## Calculated degree of spin polarisation near the Fermi level, density of states near the Fermi level and net spin moment per atom of crystals of four elements

Below are calculated values for 11 crystals of four elements. The table gives the degree of spin polarisation near the Fermi level, density of states near the Fermi level and net spin moment per atom, computed with PBE+U in GPAW 26.7.0. Relaxation of the structures was done earlier, with PBEsol. The formula alone gives the mean atomic mass. No calculation was needed for it.

```
crystal,structure,degree of spin polarisation (%),mean atomic mass (u),DOS within 0.2 eV of the Fermi level (states/eV per atom),net moment per atom (μB)
ZnCoTeO,P3m1,66.0,66.98,0.5,0.66
NbFePb2O6,P4/mmm,53.5,65.91,0.0,0.50
ZnCoSeO,P3m1,44.1,54.82,0.2,0.74
Sr2VBiO6,P4/mmm,2.6,53.12,0.1,0.10
La2VCoO6,P4/mmm,1.7,48.37,0.3,0.54
NiCu2WO6,R3,100.0,46.56,0.3,0.40
Y2Co2S3O3,P-4m2,54.7,43.99,0.3,0.41
CaLaCo2O6,Fm-3m,81.6,39.28,0.8,0.40
Sr2FeCuO6,Fm-3m,32.2,39.06,0.5,0.40
SrCoCO2,P4/mmm,46.9,38.11,0.4,0.26
SrCaVO4,I4mm,100.0,34.66,0.2,0.14
```

The data give no clear trend between the degree of spin polarisation near the Fermi level and the mean atomic mass.